This table gives calculated values of the volume per atom, formation energy, density of states near the Fermi level and electron–phonon coupling constant for 7 crystals of two elements. All calculations were carried out with r2SCAN in the unnamed code.

| crystal | volume per atom (Å³) | formation energy (eV/atom) | DOS within 0.2 eV of the Fermi level (states/eV per atom) | electron–phonon coupling λ |
|---|---|---|---|---|
| SrAl4 (I4/mmm) | 22.23 | −0.27 | 0.23 | 0.363 |
| Au7Sn (Fm-3m) | 18.18 | 0.01 | 0.28 | 0.449 |
| ZrP (P6_3/mmc) | 18.72 | −1.57 | 0.30 | 0.253 |
| SrZn5 (P6/mmm) | 18.18 | −0.23 | 0.35 | 0.485 |
| Nb3Ru (Fm-3m) | 16.63 | −0.24 | 0.57 | 0.298 |
| Ta2P3 (P-6m2) | 16.92 | −0.72 | 0.61 | 0.941 |
| LaCu5 (P6/mmm) | 15.55 | −0.14 | 0.64 | 0.504 |

The density of states near the Fermi level ranges from 0.23 states/eV per atom for SrAl4 to 0.64 states/eV per atom for LaCu5. If the crystals are compared in pairs, the one with the larger volume per atom usually has the lower density of states near the Fermi level. ZrP and Au7Sn go against this tendency. The volume per atom is larger for ZrP (18.72 Å³) than for Au7Sn (18.18 Å³), whereas the density of states near the Fermi level of ZrP, 0.30 states/eV per atom, is higher than that of Au7Sn, 0.28 states/eV per atom.